The table below lists the maximum atomic spin moments of 13 crystals that contain oxygen, as calculated with LDA+U in GPAW 26.7.0. The geometries were taken from an earlier relaxation with PBEsol. Unlike the other columns, the mean atomic mass was not calculated but derived from the formula.

```
crystal       structure  mean atomic mass (u)  max. spin moment of an atom (μB)
NiO                R-3m                 37.35                               1.7
Co3O4             Fd-3m                 34.40                               2.7
Hf2TiWO8             Pm                 59.72                               0.0
SrCaCo2O5          Pmmm                 36.17                               2.7
Fe2BiAsO6            R3                 49.16                               4.2
Zn2Co2TeSeO2       P3m1                 60.90                               2.5
TaFeSe2O2          P2/m                 71.12                               3.6
MnO           rock salt                 35.47                               4.5
FeSbO3              R3c                 45.12                               4.1
LaFeBi2O6            R3                 70.87                               4.1
Ru3O4             Fd-3m                 52.46                               0.3
CoO           rock salt                 37.47                               2.7
BaMnO3         P6_3/mmc                 48.05                               3.0
```

In this set of crystals, the maximum atomic spin moment shows no clear dependence on the mean atomic mass. In this set, the maximum atomic spin moment is largest for MnO and smallest for Hf2TiWO8, with values of 4.5 μB and 0.0 μB. Averaged over the 4 crystals that contain iron, the maximum atomic spin moment is 4.0 μB, and averaged over the others, 2.2 μB.

It cannot be concluded from these calculations that all of the crystals listed can be made, since some exist only on paper.